Calculated lattice parameter b, lattice parameter a and density for 13 crystals of space group Pmmm follow. Method: WC, program: GPAW 26.7.0.

```
crystal,b (Å),a (Å),density (g/cm³)
Y3InN4,4.83,3.412,6.5
TaCuAgPt,4.65,2.819,14.5
TaNbW2,4.54,3.207,16.1
TiTaW2,4.49,3.167,15.3
TaW2Mo,4.48,3.181,16.6
TaVW2,4.45,3.147,16.0
Al3InN4,4.26,2.972,5.5
TiAlCoMo,4.06,3.165,7.0
Nb2AlCu,4.00,2.828,7.4
InCuAgPt,3.93,3.910,12.6
FeNiPdPt,3.80,3.635,13.1
Cu3Ru,3.71,2.489,10.0
Cu3Pt,3.54,2.694,12.8
```

The table gives no clear connection between lattice parameter b and density. For the 3 crystals that contain aluminium, the mean density comes to 6.6 g/cm³. The other crystals give 13.3 g/cm³. At the top of the density range is TaW2Mo with 16.6 g/cm³. At the bottom is Al3InN4 with 5.5 g/cm³.